The table holds calculated transverse speed of sound, maximum zone-centre phonon frequency without LO shift, longitudinal speed of sound and density. It covers 12 crystals that contain germanium. The method is PET-OMat-S, and the program is UPET.

```
crystal	transverse speed of sound (km/s)	max. phonon at Γ, no LO shift (cm⁻¹)	longitudinal speed of sound (km/s)	density (g/cm³)
GeSe2 (I-42d)	1.55	280.48	2.5	4.3
BaSrGe (half-Heusler)	1.58	106.05	3.0	4.0
Li2GeSe3 (Imm2)	1.71	344.29	3.4	3.7
IrRuSiGe (P2_1)	1.97	418.89	4.2	11.3
Ge3Pb (Cmcm)	1.98	240.29	3.5	6.2
Ge4Sn3S7 (C2/m)	2.58	235.56	4.3	4.6
CoSiGe (half-Heusler)	2.92	286.64	5.9	6.3
Ta3Si4Ge2 (C2)	3.47	381.36	5.8	9.7
AlGeP (P3m1)	3.74	424.83	6.4	3.3
HfGeO4 (Pmn2_1)	3.79	781.24	6.8	7.8
Zr2SiGeS2 (P-4m2)	3.93	309.92	6.5	5.5
Mg2SiGeN4 (P2_1)	5.07	877.94	8.7	3.7
```

The maximum zone-centre phonon frequency without LO shift ranges from 106.05 cm⁻¹ for BaSrGe to 877.94 cm⁻¹ for Mg2SiGeN4. Where the longitudinal speed of sound is higher, the maximum zone-centre phonon frequency without LO shift is usually higher too. Compare Ge4Sn3S7 with Li2GeSe3. The longitudinal speed of sound of Ge4Sn3S7, 4.3 km/s, is higher than the 3.4 km/s of Li2GeSe3. The maximum zone-centre phonon frequency without LO shift of Ge4Sn3S7, 235.56 cm⁻¹, is lower than the 344.29 cm⁻¹ of Li2GeSe3. This goes against the tendency. CoSiGe and IrRuSiGe likewise break the pattern. The longitudinal speed of sound is higher for CoSiGe (5.9 km/s) than for IrRuSiGe (4.2 km/s). The maximum zone-centre phonon frequency without LO shift of CoSiGe (286.64 cm⁻¹) is still lower than that of IrRuSiGe (418.89 cm⁻¹).